## Calculated values of Fermi velocity and density of states near the Fermi level across crystals of four elements

The table below lists the Fermi velocity and density of states near the Fermi level of 7 crystals of four elements, calculated with r2SCAN+SOC in the unnamed code. Before these calculations, all structures had been relaxed with r2SCAN. The mean atomic mass is derived from the formula alone and is included for reference.

```
crystal	structure	mean atomic mass (u)	mean Fermi velocity (×10⁵ m/s)	DOS within 0.2 eV of the Fermi level (states/eV per atom)
ScInPdPt	F-43m	115	6.7	0.5
NbAlRhW	P4mm	102	3.0	0.7
NbAlRhRu	P4mm	81	4.2	0.6
NbAlRhMo	P4mm	80	2.9	0.8
NbAlCuRh	P4mm	72	4.2	0.6
TiWCN	R3m	64	6.3	0.3
TiMoCN	R3m	42	5.4	0.4
```

The Fermi velocity and the density of states near the Fermi level broadly move in opposite directions: crystals with a higher Fermi velocity mostly show a lower density of states near the Fermi level. For ScInPdPt and TiWCN the pattern is reversed: ScInPdPt has the higher Fermi velocity (6.7 ×10⁵ m/s vs 6.3 ×10⁵ m/s) but the higher density of states near the Fermi level (0.5 states/eV per atom vs 0.3 states/eV per atom). NbAlRhMo tops the table for density of states near the Fermi level with 0.8 states/eV per atom, while TiWCN comes last with 0.3 states/eV per atom. The 4 crystals that contain niobium have a mean density of states near the Fermi level of 0.7 states/eV per atom, compared with 0.4 states/eV per atom for the rest.